# Calculated surface energy and mean nearest-neighbour distance of films that contain aluminium

We calculate the surface energy and mean nearest-neighbour distance of 8 films that contain aluminium. We use PBEsol and run the calculations in VASP. The table below shows the results.

\begin{tabular}{lrrrr}
\hline
crystal & crystal structure & film & surface energy (J/m²) & mean nearest-neighbour distance (Å) \\
\hline
AlGaO3(001) & C2/m & 5.6 Å & 0.917 & 1.780 \\
Al3Ni(11-20) & R-3m & 4.2 Å & 1.493 & 2.510 \\
AlNiRu(001) & Cmcm & 9.4 Å & 2.320 & 2.503 \\
InAlN2(100) & Pna2\_1 & 5.7 Å & 1.646 & 1.868 \\
MgAlPt2(001) & P2\_1 & 14.9 Å & 1.309 & 2.558 \\
AlN(110) & rock salt & 21.5 Å & 3.420 & 1.991 \\
AlCuRu(110) & half-Heusler & 4.0 Å & 1.454 & 2.424 \\
Al5Ni(001) & P2/m & 6.5 Å & 1.019 & 2.649 \\
\hline
\end{tabular}

Compare the mean nearest-neighbour distance with the surface energy. No clear trend links them in this set. AlN(110) has the highest surface energy in the table, at 3.420 J/m². AlGaO3(001) has the lowest, at 0.917 J/m².